Crystals that contain tin: minimum direct gaps

For 7 crystals that contain tin, minimum direct gaps were calculated with SCAN, using GPAW 26.7.0. The crystal structures were relaxed beforehand with PBE+D3(BJ). Mean atomic mass is fixed by the formula, so it is not a result of these calculations.

| crystal | structure | mean atomic mass (u) | minimum direct gap (eV) |
|---|---|---|---|
| SnSe2 | CdI2 type | 92.22 | 1.1 |
| SnS2 | CdI2 type | 60.94 | 2.1 |
| ZnSnO2 | P4mm | 54.02 | 2.0 |
| Sn4SeS7 | Pm | 64.85 | 1.1 |
| Pt2Sn2SeS7 | P3m1 | 77.58 | 1.5 |
| SnS2 | P6_3mc | 60.94 | 1.7 |
| SnO2 | CdI2 type | 50.24 | 2.3 |

SnO2 2.3 eV, SnS2 (CdI2 type) 2.1 eV, SnSe2 1.1 eV: only one element changes, down the group, and the minimum direct gap drops with each step. The mean atomic mass and the minimum direct gap tend to move in opposite directions: a higher mean atomic mass mostly comes with a smaller minimum direct gap. An exception: SnS2 (CdI2 type) has a higher mean atomic mass than ZnSnO2 (60.94 u against 54.02 u), while its minimum direct gap is larger (2.1 eV against 2.0 eV).